### Substitution energy and maximum gap near the Fermi level across lead-doped crystals

Here we have 14 lead-doped crystals, and for each one the substitution energy and maximum gap near the Fermi level were calculated with r2SCAN+D3(BJ), using VASP.

```
crystal	crystal structure	defect	substitution energy (eV)	max. gap near the Fermi level (eV)
ScAlSe3	P3m1	Pb-doped, cell of 35 atoms	2.24	1.958
Bi2BrClO2	P4mm	Pb-doped, cell of 24 atoms	1.23	2.222
GaIn3Se3S	P3m1	Pb-doped, cell of 32 atoms	1.39	0.235
Sb2AsS2	C2/m	Pb-doped, cell of 30 atoms	0.92	0.215
As2Te3	R-3m	Pb-doped, cell of 35 atoms	-0.50	0.462
SbI3	R-3	Pb-doped, cell of 32 atoms	-0.19	2.297
Sb2TeSe2	R3m	Pb-doped, cell of 35 atoms	-0.47	0.557
GaSe	P-6m2	Pb-doped, cell of 32 atoms	1.96	0.316
BiSbTe2S	R3m	Pb-doped, cell of 35 atoms	-0.17	0.489
Sb2Te2Se	R-3m	Pb-doped, cell of 35 atoms	-0.37	0.258
Sb2S3	C2/m	Pb-doped, cell of 30 atoms	0.03	1.120
BiSBr	Pnma	Pb-doped, cell of 24 atoms	0.86	2.182
SbBr3	R-3	Pb-doped, cell of 32 atoms	0.04	2.720
BiSI	Pnma	Pb-doped, cell of 24 atoms	0.71	2.053
```

Of all the crystals here, the maximum gap near the Fermi level is largest for Pb-doped SbBr3 (2.720 eV) and smallest for Pb-doped Sb2AsS2 (0.215 eV). In this table the substitution energy and the maximum gap near the Fermi level don't show any clear relation to each other.